This exercise uses 13 crystals that contain tungsten. Their density and mean nearest-neighbour distance come from calculations with MACE-MPA-0 in MACE 0.3.16. The mean atomic mass does not come from the calculations. It is found from the formula alone.

```
crystal      structure  mean atomic mass (u)  density (g/cm³)  mean nearest-neighbour distance (Å)
Ti3WO8            C2/m                  38.0             5.66                                 1.98
CrWN2            P-6m2                  66.0            11.72                                 2.12
NbAl6W2           C222                  69.2             7.31                                 2.67
Ag2WSnS6            R3                  71.1             5.54                                 2.44
Ta2W3Si8Ge2       Fmm2                  85.6            10.06                                 2.63
TiTa2WSi4         Pmm2                  88.2             9.64                                 2.60
TaWN2             Amm2                  98.2            15.76                                 2.18
FeCo2Ni2W3        Cmm2                 105.3            13.83                                 2.57
CoRuWMo           Pmmm                 109.9            13.05                                 2.69
HfFe2W          P4/mmm                 118.5            13.72                                 2.62
FeW          CsCl type                 119.8            14.89                                 2.59
WAs             I4_1md                 129.4            13.40                                 2.54
TaWMo3              Cm                 130.5            13.33                                 2.73
```

- TaWN2 has the highest density in the table, 15.76 g/cm³. The lowest density belongs to Ag2WSnS6, with 5.54 g/cm³.
- Sort the crystals by mean atomic mass. The density then mostly grows as well. So a higher mean atomic mass tends to mean a higher density.
- Compare TaWMo3 and TaWN2. The mean atomic mass is higher for TaWMo3, 130.5 u against 98.2 u. Still, the density of TaWMo3 is lower, 13.33 g/cm³ against 15.76 g/cm³.
- TaWMo3 has heavier atoms than TaWN2, yet it is less dense. The reason is the volume per atom, which is 16.26 Å³ for TaWMo3 and 10.35 Å³ for TaWN2. Since density is mean atomic mass divided by this volume, the extra room decides the result.
- Split the table in two. The 3 crystals that contain iron have a mean density of 14.15 g/cm³. The rest have 10.55 g/cm³.